### Calculated product of resistivity and mean free path and basal-plane Drude plasma energy for crystals of two elements

Below are the product of resistivity and mean free path and basal-plane Drude plasma energy of 6 crystals of two elements. They were calculated with VASP 6.6.1, using r2SCAN+rVV10. The mean atomic mass followed from the formula and was not part of the calculated results.

| crystal | resistivity × mean free path (×10⁻¹⁶ Ω m²) | mean atomic mass (u) | basal-plane Drude plasma energy (eV) |
|---|---|---|---|
| MoP (WC type) | 11.423 | 63 | 5.214 |
| LiAg (P4/mmm) | 9.494 | 57 | 7.852 |
| AgAu (P4/mmm) | 9.071 | 152 | 8.878 |
| AlAg (P4/mmm) | 8.710 | 67 | 8.142 |
| PdRh (P4/mmm) | 4.122 | 105 | 7.904 |
| IrRu (P4/mmm) | 3.945 | 147 | 10.115 |

At 11.423 ×10⁻¹⁶ Ω m², MoP showed the largest product of resistivity and mean free path of the table. IrRu showed the smallest product of resistivity and mean free path, at 3.945 ×10⁻¹⁶ Ω m². As a tendency, the basal-plane Drude plasma energy was lower for crystals with a larger product of resistivity and mean free path. One exception was AgAu: its product of resistivity and mean free path was larger than that of PdRh (9.071 ×10⁻¹⁶ Ω m² against 4.122 ×10⁻¹⁶ Ω m²), yet its basal-plane Drude plasma energy was higher (8.878 eV against 7.904 eV). The mean product of resistivity and mean free path was 9.092 ×10⁻¹⁶ Ω m² for the 3 crystals that contain silver, and 6.497 ×10⁻¹⁶ Ω m² for the rest.